The data set covers 10 crystals that contain gadolinium. For each of them the band gap, density, maximum atomic spin moment and maximum zone-centre phonon frequency without LO shift were calculated in VASP with r2SCAN, and the results are listed in the table.

```
crystal     structure  band gap (eV)  density (g/cm³)  max. spin moment of an atom (μB)  max. phonon at Γ, no LO shift (cm⁻¹)
GdMg        CsCl type           0.00              5.4                              7.04                                 208.3
GdPd2P2        I4/mmm           0.00              8.6                              6.78                                 453.5
Gd2SeO2         P-3m1           2.20              7.8                              6.75                                 439.9
KGdO2            R-3m           3.78              5.7                              6.75                                 466.3
GdS         rock salt           0.00              7.2                              6.75                                 272.1
GdIn        CsCl type           0.00              8.3                              6.97                                 117.8
Gd2TeO2        I4/mmm           1.43              7.9                              6.75                                 491.9
Gd2O3           P-3m1           4.14              8.5                              6.75                                 474.7
GdCd        CsCl type           0.00              8.4                              7.02                                 111.2
GdNiSb   half-Heusler           0.27              8.6                              6.83                                 164.4
```

The maximum zone-centre phonon frequency without LO shift ranges from 111.2 cm⁻¹ for GdCd up to 491.9 cm⁻¹ for Gd2TeO2. A higher maximum zone-centre phonon frequency without LO shift mostly goes together with a smaller maximum atomic spin moment in this set, with some exceptions. An example that runs the other way is GdMg, whose maximum zone-centre phonon frequency without LO shift of 208.3 cm⁻¹ is higher than the 117.8 cm⁻¹ of GdIn, while its maximum atomic spin moment, 7.04 μB, is larger than the 6.97 μB found for GdIn. The same kind of departure appears when GdPd2P2 is compared with GdS. The maximum zone-centre phonon frequency without LO shift of GdPd2P2 is higher, at 453.5 cm⁻¹ versus 272.1 cm⁻¹, while its maximum atomic spin moment is larger, at 6.78 μB versus 6.75 μB. Taken together, the 4 crystals in the table that contain oxygen reach a mean maximum zone-centre phonon frequency without LO shift of 468.2 cm⁻¹, while the others average 221.2 cm⁻¹.